### Calculated Fermi velocity and density of states near the Fermi level of crystals that contain bismuth

Using VASP with PBEsol, we calculated the Fermi velocity and density of states near the Fermi level of 9 crystals that contain bismuth. The results are tabulated here.

```
crystal,mean Fermi velocity (×10⁵ m/s),DOS within 0.2 eV of the Fermi level (states/eV per atom)
LiPtRhBi (F-43m),2.8,0.88
LiCuRhBi (F-43m),5.2,0.59
BaHgBi (P-6m2),3.7,0.89
Ni2BiBr (P-4m2),1.6,0.58
InNi2Bi (P4mm),5.1,0.44
SnBi (I-4m2),11.0,0.51
CuPdSnBi (P3m1),9.5,0.38
HoPtBi (half-Heusler),0.9,2.10
Ni2AuBi (Heusler),5.3,0.54
```

Where the density of states near the Fermi level is higher, the Fermi velocity is usually lower. An exception is BaHgBi, whose density of states near the Fermi level of 0.89 states/eV per atom exceeds that of Ni2BiBr (0.58 states/eV per atom), yet whose Fermi velocity (3.7 ×10⁵ m/s) is higher than that of Ni2BiBr (1.6 ×10⁵ m/s). Among all entries, HoPtBi has the highest density of states near the Fermi level at 2.10 states/eV per atom, while CuPdSnBi has the lowest at 0.38 states/eV per atom.